### Calculated lattice parameter a and lattice parameter b of crystals of space group Imm2 that contain bromine

Listed: lattice parameter a and lattice parameter b of 6 crystals of space group Imm2 that contain bromine, computed with r2SCAN in VASP 6.6.1.

| crystal | a (Å) | b (Å) |
|---|---|---|
| CsRbPdBrCl5 | 7.247 | 7.32 |
| CsRbPdBr5Cl | 7.409 | 7.46 |
| CsRbPdBr5F | 7.307 | 7.46 |
| CsRbPdIBr5 | 7.670 | 7.76 |
| CsRbSiI5Br | 8.069 | 8.12 |
| CsRbSnI5Br | 8.265 | 8.30 |

A tendency is seen: as the lattice parameter b rises, the lattice parameter a mostly rises with it. The mean lattice parameter a is 8.001 Å for the 3 crystals that contain iodine and 7.321 Å for all others.